Elastic constant C12, formation energy and elastic constant C11 of crystals that contain lithium

Below you will find 9 crystals that contain lithium with their elastic constant C12, formation energy and elastic constant C11, all of them computed with PET-OMAD-S in UPET 0.3.1.

```json
[
  {"crystal": "LiAgSe", "structure": "P4/mmm", "C12 (GPa)": 16, "formation energy (eV/atom)": -0.39, "C11 (GPa)": 39.76},
  {"crystal": "Li2NbSbSe6", "structure": "R-3", "C12 (GPa)": 19, "formation energy (eV/atom)": -0.51, "C11 (GPa)": 59.12},
  {"crystal": "LiAsSe2", "structure": "R3m", "C12 (GPa)": 32, "formation energy (eV/atom)": -0.52, "C11 (GPa)": 89.35},
  {"crystal": "LiIn2AgS4", "structure": "I-4", "C12 (GPa)": 38, "formation energy (eV/atom)": -0.69, "C11 (GPa)": 58.77},
  {"crystal": "Li2AgBi", "structure": "Heusler", "C12 (GPa)": 43, "formation energy (eV/atom)": -0.35, "C11 (GPa)": 40.02},
  {"crystal": "Li2AlAg", "structure": "F-43m", "C12 (GPa)": 45, "formation energy (eV/atom)": -0.24, "C11 (GPa)": 67.36},
  {"crystal": "Li2PbAsN", "structure": "P4/mmm", "C12 (GPa)": 58, "formation energy (eV/atom)": -0.06, "C11 (GPa)": 98.67},
  {"crystal": "LiGa2Rh", "structure": "Heusler", "C12 (GPa)": 109, "formation energy (eV/atom)": -0.57, "C11 (GPa)": 126.68},
  {"crystal": "LiGaAuPt", "structure": "F-43m", "C12 (GPa)": 134, "formation energy (eV/atom)": -0.47, "C11 (GPa)": 120.04}
]
```

The lowest formation energy belongs to LiIn2AgS4, at -0.69 eV/atom. The highest belongs to Li2PbAsN, at -0.06 eV/atom. I don't see a clear connection between the elastic constant C12 and the formation energy in these results. Keep in mind that these calculations say nothing about whether each crystal can actually be made. Some of them are known only on paper.